# Comparing surface energy, mean nearest-neighbour distance and work function among films with (001) faces

Below, 10 films with (001) faces are compared by their surface energy, mean nearest-neighbour distance and work function, each calculated with PBE as implemented in Quantum ESPRESSO 7.5.

| crystal | crystal structure | film | surface energy (J/m²) | mean nearest-neighbour distance (Å) | work function (eV) |
|---|---|---|---|---|---|
| YB12(001) | Fm-3m | 7.5 Å | 3.730 | 1.7537 | 5.2 |
| RuO2(001) | rutile | 4.7 Å | 1.965 | 1.8781 | 4.5 |
| Au(001) | fcc | 8.3 Å | 0.896 | 2.9172 | 5.1 |
| Cd(001) | fcc | 6.8 Å | 0.487 | 3.1905 | 4.0 |
| CoTe2(001) | Pnnm | 7.8 Å | 0.541 | 2.4506 | 4.6 |
| PtW(001) | Pmma | 5.0 Å | 2.074 | 2.7313 | 5.1 |
| NaHg(001) | Cmcm | 10.7 Å | 0.232 | 3.1889 | 2.8 |
| CuAuSn(001) | I4/mmm | 6.5 Å | 0.559 | 2.7424 | 4.4 |
| HfC(001) | rock salt | 9.3 Å | 1.742 | 2.2771 | 3.9 |
| Zr2TiC3(001) | Immm | 14.6 Å | 3.144 | 2.2261 | 3.2 |

The highest surface energy in the table belongs to YB12(001) (3.730 J/m²), and the lowest to NaHg(001) (0.232 J/m²). Looking down the table, the crystals with a higher surface energy mostly show a smaller mean nearest-neighbour distance. Still, there are departures from the trend, such as Au(001) and CoTe2(001). Here Au(001) has the higher surface energy, at 0.896 J/m² against 0.541 J/m², while its mean nearest-neighbour distance is larger, at 2.9172 Å against 2.4506 Å. We see a further exception when comparing PtW(001) with HfC(001). The surface energy is higher for PtW(001) than for HfC(001) (2.074 J/m² and 1.742 J/m²), whereas the mean nearest-neighbour distance of PtW(001), 2.7313 Å, is larger than the 2.2771 Å of HfC(001).